The table below lists mean nearest-neighbour distance and surface energy for 11 films with (100) faces that contain phosphorus. All values are calculated, using PET-OMAD-S in UPET 0.3.1.

```
crystal,crystal structure,film,mean nearest-neighbour distance (Å),surface energy (J/m²)
In3Sb2P(100),I-4m2,4.5 Å,2.649,0.415
In3As2P(100),Imm2,6.4 Å,2.570,0.605
GaIn2P3(100),I-4m2,8.1 Å,2.440,0.726
Ga2InAs2P(100),Imm2,8.1 Å,2.407,0.653
Ga2InP3(100),Imm2,7.9 Å,2.366,0.785
Ga2AsP(100),Pmn2_1,5.9 Å,2.355,0.704
Ga3AsP2(100),Imm2,5.8 Å,2.352,0.828
AlGa4P5(100),I-4,4.4 Å,2.331,1.270
BeCdSn2P4(100),I-4,11.3 Å,2.310,0.796
AlGa2P3(100),Imm2,3.9 Å,2.286,0.767
CoWP(100),Pnma,5.8 Å,2.252,3.029
```

CoWP(100) has the highest surface energy, at 3.029 J/m². In3Sb2P(100) has the lowest, at 0.415 J/m². If you sort by surface energy, the mean nearest-neighbour distance mostly drops as you go. A higher surface energy tends to mean a smaller mean nearest-neighbour distance. Ga3AsP2(100) and AlGa2P3(100) go against this. Ga3AsP2(100) has the higher surface energy of the two (0.828 J/m² against 0.767 J/m²), but its mean nearest-neighbour distance is larger: 2.352 Å against 2.286 Å.